We calculated the band gap, ionisation energy and electron affinity of 12 films with (010) faces with AM05. The runs were done in SIESTA. The table shows the results. Before these calculations, the structures were relaxed with PBE.

| crystal | crystal structure | film | band gap (eV) | ionisation energy (eV) | electron affinity (eV) |
|---|---|---|---|---|---|
| NaAlO2(010) | Pna2_1 | 3.5 Å | 2.7 | 5.2 | 2.5 |
| Ba2LaNbO6(010) | C2/m | 12.3 Å | 3.0 | 4.7 | 1.7 |
| Ga3SbAs2(010) | Imm2 | 12.5 Å | 0.6 | 4.5 | 3.9 |
| Al2GaAs2P(010) | Imm2 | 18.0 Å | 1.0 | 5.1 | 4.1 |
| AlGaIn2N4(010) | Cm | 5.0 Å | 0.6 | 5.1 | 4.4 |
| GaAl3N4(010) | Cm | 7.9 Å | 2.5 | 5.6 | 3.2 |
| Sc2AlIn2N5(010) | Imm2 | 6.8 Å | 1.2 | 4.0 | 2.7 |
| HfO2(010) | P2_1/c | 10.4 Å | 2.3 | 3.4 | 1.2 |
| GaInAsP(010) | Pmc2_1 | 7.2 Å | 1.2 | 4.8 | 3.7 |
| AlGa4As5(010) | Cm | 4.1 Å | 1.8 | 5.2 | 3.4 |
| Ga2S3(010) | Cc | 6.6 Å | 2.0 | 5.8 | 3.8 |
| Li2PdO2(010) | Immm | 7.6 Å | 0.7 | 4.1 | 3.3 |

The electron affinity and the band gap tend to move in opposite directions. A larger electron affinity mostly goes with a smaller band gap. Ga2S3(010) is an exception. Its electron affinity is larger than that of Li2PdO2(010) (3.8 eV against 3.3 eV). But its band gap is larger: 2.0 eV against 0.7 eV.

A further exception is NaAlO2(010) compared with HfO2(010). The electron affinity of NaAlO2(010) is larger, 2.5 eV compared with 1.2 eV. Yet its band gap, 2.7 eV, is larger than the 2.3 eV of HfO2(010). Split the table into the 3 crystals that contain indium and the rest. The mean band gap is 1.0 eV for the first group and 1.8 eV for the second.